# Formation energy, net spin moment per atom outside the frozen 4f shells and volume per atom of crystals that contain boron

Here are the formation energy, net spin moment per atom outside the frozen 4f shells and volume per atom of 7 crystals that contain boron, as obtained from PBE calculations with VASP. Unlike the other columns, the mean atomic mass comes from the formula, not from the calculations.

```
crystal                formation energy (eV/atom)  net moment per atom, without frozen 4f (μB)  mean atomic mass (u)  volume per atom (Å³)
Er4Mn13B4 (Cmmm)                             0.10                                         1.04                  67.9                 14.85
TmFe12B6 (R-3m)                             -0.29                                         0.99                  47.6                 10.19
Nd2Co17B3 (R-3m)                            -0.03                                         0.98                  60.1                 12.17
Dy3Mn7BC (P6_3/mmc)                         -0.09                                         0.77                  74.6                 14.25
Tb2TmCo7B2 (P6_3/mmc)                       -0.35                                         0.27                  76.7                 12.98
Dy2CrBC (Pnma)                              -0.14                                         0.15                  80.0                 16.88
TmFeB4 (Pbam)                               -0.65                                         0.00                  44.7                  9.21
```

There is a tendency for the formation energy to be higher where the net spin moment per atom outside the frozen 4f shells is larger. Compare TmFe12B6 with Dy3Mn7BC: at 0.99 μB against 0.77 μB, the net spin moment per atom outside the frozen 4f shells of TmFe12B6 is larger, while its formation energy of -0.29 eV/atom is lower than the -0.09 eV/atom of Dy3Mn7BC. Er4Mn13B4 has the highest formation energy in the table at 0.10 eV/atom, and TmFeB4 the lowest formation energy at -0.65 eV/atom.